# How crystals that contain sulfur compare: band gap and volume per atom

We calculated the band gap and volume per atom of 10 crystals that contain sulfur. The method was LDA, and the program was CP2K 2026.2. The results fill the table below. The mean atomic mass is bookkeeping. It follows from the formula of each crystal.

| crystal | structure | mean atomic mass (u) | band gap (eV) | volume per atom (Å³) |
|---|---|---|---|---|
| Sn6Te3Se2S | C2/m | 107.09 | 0.000 | 27.532 |
| TlBiS2 | R-3m | 119.37 | 0.000 | 25.417 |
| ZnPb5SeS5 | P2 | 111.72 | 0.484 | 24.516 |
| MgHg2S3 | Imm2 | 86.94 | 0.410 | 23.939 |
| GaIn3S4 | I-42m | 67.80 | 0.000 | 22.486 |
| MnHgS2 | R3m | 79.91 | 0.000 | 22.320 |
| InS | C2/m | 73.44 | 0.628 | 22.147 |
| ZrS2 | P6_3mc | 51.78 | 0.628 | 21.282 |
| TiMoTe2S2 | P-6m2 | 77.19 | 0.000 | 20.682 |
| AlAgSb2S5 | P3m1 | 59.85 | 0.000 | 19.702 |

Sn6Te3Se2S has the largest volume per atom in the table, at 27.532 Å³. AlAgSb2S5 has the smallest, at 19.702 Å³. The mean atomic mass and the volume per atom tend to rise together. Where the mean atomic mass is higher, the volume per atom is usually larger too. Not every crystal fits. TiMoTe2S2 has a higher mean atomic mass than GaIn3S4, 77.19 u against 67.80 u. Yet its volume per atom is smaller, 20.682 Å³ against 22.486 Å³.

Not every crystal here may be possible to make. Calculations of this kind cannot settle that, and some of these crystals exist only on paper.